This table holds calculated band gap and effective hole mass for 12 crystals that contain nitrogen. The method is AM05, the program VASP 6.6.1. These calculations use structures previously relaxed with PBE. Unlike the other columns, the mean atomic mass comes from the formula alone.

| crystal | structure | band gap (eV) | hole mass (mₑ) | mean atomic mass (u) |
|---|---|---|---|---|
| Hf2SiN4 | Cc | 2.227 | 2.06 | 63.01 |
| AlIn2N3 | P3m1 | 0.338 | 0.22 | 49.77 |
| YScInN3 | I4mm | 0.607 | 0.37 | 48.45 |
| ScInN2 | R-3m | 1.794 | 0.41 | 46.95 |
| ScAl2In3N6 | P31m | 1.265 | 0.56 | 43.95 |
| La2Si3N4O3 | P-42_1m | 2.893 | 1.47 | 38.84 |
| Y3Sc2Al6InN12 | P31m | 2.010 | 1.09 | 33.39 |
| Sc5AlN6 | P31m | 0.669 | 0.37 | 27.98 |
| Ti5SiN8 | I-4 | 1.087 | 1.57 | 27.11 |
| Si2GeN4 | Pm | 3.410 | 1.19 | 26.40 |
| Si2GeN4 | R3m | 2.463 | 0.86 | 26.40 |
| Sc2Si3N4O3 | P-42_1m | 2.343 | 1.89 | 23.18 |

Crystals with a larger effective hole mass mostly have a larger band gap as well. Against this tendency, Hf2SiN4 has a larger effective hole mass than Si2GeN4 (Pm) (2.06 mₑ against 1.19 mₑ) and yet a smaller band gap (2.227 eV against 3.410 eV). One more counterexample is given by Ti5SiN8 and Si2GeN4 (R3m). The effective hole mass of Ti5SiN8, 1.57 mₑ, is larger than the 0.86 mₑ of Si2GeN4 (R3m), yet the band gap of Ti5SiN8, 1.087 eV, is smaller than the 2.463 eV of Si2GeN4 (R3m). The mean band gap is 2.404 eV among the 6 crystals that contain silicon and 1.114 eV among the rest.

Band gaps from AM05 usually lie below experiment.